We ran r2SCAN calculations in the unnamed plane-wave code for 11 crystals of space group R3. The table gives the resulting effective hole mass, Young's modulus and density for each of them.

| crystal | hole mass (mₑ) | Young's modulus (GPa) | density (g/cm³) |
|---|---|---|---|
| Si13C | 0.292 | 186.11 | 2.44 |
| ScAl2InO6 | 2.014 | 273.48 | 5.16 |
| ScAlGa2O6 | 1.898 | 264.52 | 5.21 |
| LuAlGa2O6 | 2.740 | 237.43 | 7.17 |
| LuAl3O6 | 2.450 | 289.35 | 6.14 |
| Si11Sn | 0.247 | 151.88 | 2.80 |
| Si13Sn | 0.215 | 155.51 | 2.73 |
| Si11Ge | 0.250 | 162.93 | 2.60 |
| Zn6Se5S | 0.364 | 79.05 | 5.11 |
| Y2AlGaO6 | 1.142 | 221.97 | 5.83 |
| Sc2AlN3 | 0.539 | 171.74 | 3.55 |

The highest Young's modulus belongs to LuAl3O6 and the lowest Young's modulus to Zn6Se5S, with 289.35 GPa and 79.05 GPa respectively. There is a general tendency for a higher Young's modulus to come with a larger effective hole mass, with some exceptions. Not every crystal fits, though. LuAlGa2O6 has an effective hole mass of 2.740 mₑ against 2.014 mₑ for ScAl2InO6, but its Young's modulus, at 237.43 GPa, is lower than the 273.48 GPa of ScAl2InO6. Zn6Se5S does not follow the tendency either. Its effective hole mass of 0.364 mₑ is larger than the 0.215 mₑ of Si13Sn, while its Young's modulus of 79.05 GPa is lower than that of Si13Sn, which is 155.51 GPa. The mean Young's modulus is 257.35 GPa among the 5 crystals that contain oxygen and 151.20 GPa among the rest.